What follows is a table of 12 films with (100) faces that contain silicon, each given with its surface energy and mean nearest-neighbour distance. None of these figures was measured: they come from calculations with SevenNet-0, carried out in SevenNet 0.13.0.

```json
[
  {"crystal": "HfSi(100)", "crystal structure": "Pnma", "film": "13.6 Å", "surface energy (J/m²)": 2.3, "mean nearest-neighbour distance (Å)": 2.580},
  {"crystal": "ZrCo2Si2(100)", "crystal structure": "I4/mmm", "film": "7.4 Å", "surface energy (J/m²)": 2.1, "mean nearest-neighbour distance (Å)": 2.374},
  {"crystal": "ScCo2Si2(100)", "crystal structure": "I4/mmm", "film": "7.5 Å", "surface energy (J/m²)": 1.9, "mean nearest-neighbour distance (Å)": 2.369},
  {"crystal": "SiGeO4(100)", "crystal structure": "C2/m", "film": "4.4 Å", "surface energy (J/m²)": 1.6, "mean nearest-neighbour distance (Å)": 1.732},
  {"crystal": "Ni2SiGe(100)", "crystal structure": "Pmn2_1", "film": "8.4 Å", "surface energy (J/m²)": 1.3, "mean nearest-neighbour distance (Å)": 2.300},
  {"crystal": "TiCoSiGe(100)", "crystal structure": "Pmn2_1", "film": "7.6 Å", "surface energy (J/m²)": 1.1, "mean nearest-neighbour distance (Å)": 2.379},
  {"crystal": "SiO2(100)", "crystal structure": "rutile", "film": "6.3 Å", "surface energy (J/m²)": 1.1, "mean nearest-neighbour distance (Å)": 1.743},
  {"crystal": "CaMnSi(100)", "crystal structure": "P4/nmm", "film": "9.8 Å", "surface energy (J/m²)": 0.9, "mean nearest-neighbour distance (Å)": 2.545},
  {"crystal": "LaAu2Si2(100)", "crystal structure": "I4/mmm", "film": "6.6 Å", "surface energy (J/m²)": 0.7, "mean nearest-neighbour distance (Å)": 2.631},
  {"crystal": "BaSi(100)", "crystal structure": "Cmcm", "film": "10.1 Å", "surface energy (J/m²)": 0.4, "mean nearest-neighbour distance (Å)": 2.872},
  {"crystal": "ZrSiO4(100)", "crystal structure": "I-4m2", "film": "7.4 Å", "surface energy (J/m²)": 0.4, "mean nearest-neighbour distance (Å)": 1.815},
  {"crystal": "LaTaSi2O8(100)", "crystal structure": "I-4m2", "film": "6.9 Å", "surface energy (J/m²)": 0.4, "mean nearest-neighbour distance (Å)": 1.736}
]
```

Knowing the surface energy of one of these crystals says little about its mean nearest-neighbour distance. Those 3 crystals that contain cobalt average 1.7 J/m² in surface energy, while the remaining ones average 1.0 J/m².